For 14 crystals of space group C222, the mean nearest-neighbour distance, density and formation energy were calculated with LDA using SIESTA 5.4.2, and the results are given below. Values of mean atomic mass follow from each formula and are not outputs of the calculations.

```
crystal       mean nearest-neighbour distance (Å)  mean atomic mass (u)  density (g/cm³)  formation energy (eV/atom)
AlIn2Sb3                                   2.7065                103.65            5.386                      -0.108
Ta2NbGe6                                   2.6439                 98.95           10.528                      -0.327
Ge2BiSb3Se8                                2.7787                 96.52            6.213                      -0.163
NbMo2Ge6                                   2.6215                 80.07            8.838                      -0.240
Zr2NbGe6                                   2.6968                 79.01            7.809                      -0.557
ScHfV2Al4Sb4                               2.7381                 76.69            6.984                      -0.180
Ti2NbGe6                                   2.6350                 69.38            7.491                      -0.485
TiTa2Si6                                   2.5395                 64.25            7.698                      -0.630
Al8Cu2PtRu                                 2.5222                 53.26            5.958                      -0.377
Ba2YTaF12                                  2.1145                 48.28            5.521                      -4.105
Ti3TaSi8                                   2.5112                 45.77            5.569                      -0.665
TiNb2Si6                                   2.5462                 44.69            5.310                      -0.671
Ti3NbSi8                                   2.5143                 38.43            4.660                      -0.681
TiV2Si6                                    2.4755                 35.36            4.633                      -0.621
```

- Where the mean atomic mass is higher, the formation energy is usually higher too.
- Compare Ba2YTaF12 and TiV2Si6: the mean atomic mass is 48.28 u for Ba2YTaF12 and 35.36 u for TiV2Si6, yet the formation energy of Ba2YTaF12, -4.105 eV/atom, is lower than that of TiV2Si6, -0.621 eV/atom.
- The tendency also fails for Ta2NbGe6 relative to ScHfV2Al4Sb4: despite a higher mean atomic mass (98.95 u against 76.69 u), Ta2NbGe6 shows a lower formation energy, namely -0.327 eV/atom against -0.180 eV/atom.
- A mean formation energy of -1.432 eV/atom holds for the 4 crystals that contain tantalum, and a mean of -0.408 eV/atom for all others.
- The formation energy ranges from -4.105 eV/atom for Ba2YTaF12 to -0.108 eV/atom for AlIn2Sb3.
- In the series TiV2Si6 -0.621 eV/atom, TiNb2Si6 -0.671 eV/atom, TiTa2Si6 -0.630 eV/atom, one element moves down its group, but the formation energy neither rises nor falls throughout.